This brief covers 10 crystals that contain vanadium. Their maximum atomic spin moment and band gap on the k-point mesh were calculated with r2SCAN, run in VASP 6.6.1. The geometries used were relaxed with PBE+U in advance. Zero stands for any gap under 0.1 eV. Unlike the other columns, the mean atomic mass comes from the formula alone.

| crystal | structure | max. spin moment of an atom (μB) | mean atomic mass (u) | gap on the k-point mesh (eV) |
|---|---|---|---|---|
| V2MnNiO6 | P-1 | 4.4 | 31.2 | 0.00 |
| NaNbVO4 | C2 | 2.5 | 33.0 | 0.31 |
| Nb5VCr3O21 | Cm | 2.6 | 33.6 | 0.00 |
| V4CdO8 | C2/m | 1.8 | 34.2 | 0.00 |
| KLaV2O7 | P4/mmm | 0.0 | 35.6 | 0.49 |
| VGe2O4 | P4_2/mbc | 1.1 | 37.2 | 0.54 |
| Sr2VFeO6 | I4/m | 4.0 | 37.8 | 1.24 |
| VCd2PO7 | P2_1 | 0.0 | 38.1 | 3.03 |
| V2CrTlO8 | P2_1/m | 1.1 | 40.5 | 0.93 |
| Ba2TiVO6 | C2/c | 1.0 | 46.9 | 0.57 |

The band gap on the k-point mesh and the mean atomic mass broadly move together: crystals with a larger band gap on the k-point mesh generally have a higher mean atomic mass. Compare NaNbVO4 with V4CdO8: the band gap on the k-point mesh is 0.31 eV against 0.00 eV, so larger for NaNbVO4, while the mean atomic mass of NaNbVO4 is lower, 33.0 u against 34.2 u.

Calculations of this kind do not show whether all of these crystals can be made, and some exist only on paper.